We calculate the ionisation energy and mean nearest-neighbour distance of 10 films with (11-20) faces that contain sulfur with PBE, using GPAW 26.7.0, and collect the results in the table below.

```
crystal           crystal structure                   film  ionisation energy (eV)  mean nearest-neighbour distance (Å)
SnPb2TeS2(11-20)               P3m1                  6.5 Å                    4.41                                 2.71
LiMnS2(11-20)                  R-3m                  7.0 Å                    4.74                                 2.38
In2CS(11-20)                    R3m                  5.8 Å                    4.76                                 2.26
Zn3TeSeS(11-20)                P3m1                  4.1 Å                    5.75                                 2.37
ZnHgSeS(11-20)                 P3m1                  8.3 Å                    5.86                                 2.40
CdHgS2(11-20)                  P3m1                  8.4 Å                    5.95                                 2.51
CdS(11-20)                        –  8 Å, S at the surface                    6.12                                 2.50
MgCdSeS(11-20)                  R3m                  4.2 Å                    6.24                                 2.44
AlInS3(11-20)                   R3c                 12.7 Å                    6.38                                 2.38
GaInS3(11-20)                   R3c                  9.7 Å                    6.48                                 2.35
```

The mean nearest-neighbour distance is largest for SnPb2TeS2(11-20), at 2.71 Å, and smallest for In2CS(11-20), at 2.26 Å. For these crystals, knowing the mean nearest-neighbour distance tells us little about the ionisation energy. LiMnS2(11-20) and Zn3TeSeS(11-20) have nearly the same mean nearest-neighbour distance (2.38 Å and 2.37 Å), but clearly different values of the ionisation energy (4.74 eV and 5.75 eV).